## Calculated band gaps of crystals of space group P4mm

For 9 crystals of space group P4mm, the band gaps were calculated with RPBE in PySCF 2.15.1. The values are given below. Relaxation of the structures had been done with PBE in advance. Mean atomic masses are taken from the formulas, not from the calculations.

```
crystal    band gap (eV)  mean atomic mass (u)
BaCaTi2O6            1.6                 36.91
CaSc2Si2             0.2                 37.23
NiSbO3               0.0                 45.69
BaSrTi2O6            1.8                 41.67
BaTi2PbO6            1.6                 53.63
Ba2ZrTiO6            2.3                 50.97
PbTiO3               2.0                 60.61
BaSc2Si2             0.7                 56.68
NiBiO3               0.0                 63.13
```

In this set, the band gap and the mean atomic mass appear unrelated. The 5 crystals that contain titanium have a mean band gap of 1.9 eV, the others one of 0.2 eV.